# A comparison of work function, mean nearest-neighbour distance and density of states near the Fermi level across films with (110) faces that contain platinum

For 11 films with (110) faces that contain platinum, the work function, mean nearest-neighbour distance and density of states near the Fermi level were calculated with PBEsol, using VASP, and the results are collected in the following table.

| crystal | crystal structure | film | work function (eV) | mean nearest-neighbour distance (Å) | DOS within 0.2 eV of the Fermi level (states/eV per atom) |
|---|---|---|---|---|---|
| HgPtSn(110) | half-Heusler | 4.5 Å | 4.6 | 2.72 | 0.6 |
| In4AuPt(110) | – | 9 Å, Pt at the surface | 4.3 | 2.74 | 0.5 |
| ScTaZnPt(110) | – | 9 Å, Ta at the surface | 4.4 | 2.62 | 0.8 |
| In2Pt(110) | antifluorite | 9.0 Å | 4.4 | 2.72 | 0.4 |
| Zr2CuPt(110) | P4/mmm | 9.4 Å | 3.8 | 2.70 | 1.0 |
| CuPtO2(110) | Pmna | 4.9 Å | 5.1 | 1.90 | 0.7 |
| SrPdPtAs2(110) | P4/nmm | 8.9 Å | 4.0 | 2.61 | 0.5 |
| NiPtSi(110) | half-Heusler | 7.8 Å | 5.1 | 2.34 | 0.5 |
| Al2NiPt(110) | P4/mmm | 10.5 Å | 4.9 | 2.49 | 0.4 |
| Ti2Co3Pt(110) | – | 12 Å, Pt at the surface | 5.0 | 2.42 | 0.9 |
| Al2Ni3Pt(110) | – | 12 Å, Pt at the surface | 5.3 | 2.43 | 0.6 |

The work function ranges from 3.8 eV for Zr2CuPt(110) to 5.3 eV for Al2Ni3Pt(110). A larger mean nearest-neighbour distance is, for the most part, accompanied by a smaller work function. HgPtSn(110) departs from this trend. Its mean nearest-neighbour distance is larger than that of SrPdPtAs2(110) (2.72 Å against 2.61 Å), yet its work function is larger (4.6 eV against 4.0 eV). Another such case is that of In4AuPt(110) and Zr2CuPt(110). The mean nearest-neighbour distance of In4AuPt(110), 2.74 Å, is larger than that of Zr2CuPt(110), 2.70 Å, whereas the work function of In4AuPt(110) (4.3 eV) is larger than that of Zr2CuPt(110) (3.8 eV). A mean work function of 5.1 eV is found for the 3 crystals that contain nickel, as against 4.5 eV for the rest of the table.